Calculations with PBE+D3 in GPAW give the Young's modulus and mean nearest-neighbour distance of the 9 crystals with the wurtzite structure listed in the table below.

| crystal | Young's modulus (GPa) | mean nearest-neighbour distance (Å) |
|---|---|---|
| AlSb | 74.0 | 2.67 |
| ZnS | 90.0 | 2.33 |
| ZnTe | 59.6 | 2.64 |
| GaAs | 100.1 | 2.48 |
| CdTe | 34.2 | 2.82 |
| InSb | 52.1 | 2.83 |
| GaSb | 73.3 | 2.67 |
| CdSe | 36.9 | 2.64 |
| AlAs | 98.4 | 2.47 |

- Of all the crystals in the table, InSb has the largest mean nearest-neighbour distance, 2.83 Å, and ZnS the smallest, 2.33 Å.
- On the whole, the mean nearest-neighbour distance is smaller where the Young's modulus is higher. This is a tendency, not a strict law.
- Compare AlSb with ZnTe. The Young's modulus is 74.0 GPa for AlSb and 59.6 GPa for ZnTe, so that of AlSb is higher. Even so, the mean nearest-neighbour distance of AlSb, 2.67 Å, is larger than that of ZnTe, 2.64 Å.
- The comparison of GaAs with ZnS likewise runs against the trend. The Young's modulus of GaAs is higher (100.1 GPa versus 90.0 GPa), but its mean nearest-neighbour distance of 2.48 Å is larger than the 2.33 Å of ZnS.